### Formation energy and effective electron mass of crystals that contain selenium

This entry covers 6 crystals that contain selenium. Their formation energy and effective electron mass come from PBE calculations run in GPAW 26.7.0. The mean atomic mass in the table is not a calculated result. It follows directly from the formula.

| crystal | structure | mean atomic mass (u) | formation energy (eV/atom) | electron mass (mₑ) |
|---|---|---|---|---|
| BiSb3Te5Se | Cm | 129 | -0.166 | 0.145 |
| Zn4TeSeS2 | P-4m2 | 67 | -0.666 | 0.118 |
| MgZn2CdSe4 | P-42m | 73 | -0.814 | 0.110 |
| MgCd3Se2S2 | P-42m | 73 | -0.813 | 0.130 |
| Zn8TeSe2S5 | Pm | 61 | -0.718 | 0.136 |
| GaBiSb2Se6 | P1 | 100 | -0.303 | 0.543 |

The largest effective electron mass belongs to GaBiSb2Se6, and the smallest to MgZn2CdSe4. The effective electron mass mostly rises along with the formation energy. It does not hold for BiSb3Te5Se and GaBiSb2Se6. Here the crystal with the higher formation energy, BiSb3Te5Se (-0.166 eV/atom against -0.303 eV/atom), is also the one whose effective electron mass is smaller (0.145 mₑ against 0.543 mₑ).